# Minimum optical phonon frequency and shear modulus of crystals of space group P-4m2

Here we look at 9 crystals of space group P-4m2. For each one, the table gives the minimum optical phonon frequency and shear modulus, calculated with PBEsol using VASP 6.6.1.

| crystal | min. optical phonon at Γ (cm⁻¹) | shear modulus (GPa) |
|---|---|---|
| YAlN2 | 237.8 | 38 |
| Al2PN | 210.1 | 59 |
| ScInN2 | 160.3 | 44 |
| MgZnS2 | 97.5 | 24 |
| Co2BrN | 85.8 | 21 |
| MgCdS2 | 79.5 | 18 |
| MgHgS2 | 52.9 | 17 |
| TlCuSe2 | 42.4 | 19 |
| CdHgS2 | 34.0 | 17 |

Comparing any two crystals in the table, the one with the higher minimum optical phonon frequency will usually have the higher shear modulus too. This is a general pattern rather than a rule without exceptions. We can see an exception when we compare YAlN2 with Al2PN. YAlN2 has the higher minimum optical phonon frequency (237.8 cm⁻¹ against 210.1 cm⁻¹), and yet its shear modulus of 38 GPa is lower than the 59 GPa of Al2PN. The 4 crystals that contain nitrogen have a mean minimum optical phonon frequency of 173.5 cm⁻¹, while the rest have a mean of 61.3 cm⁻¹.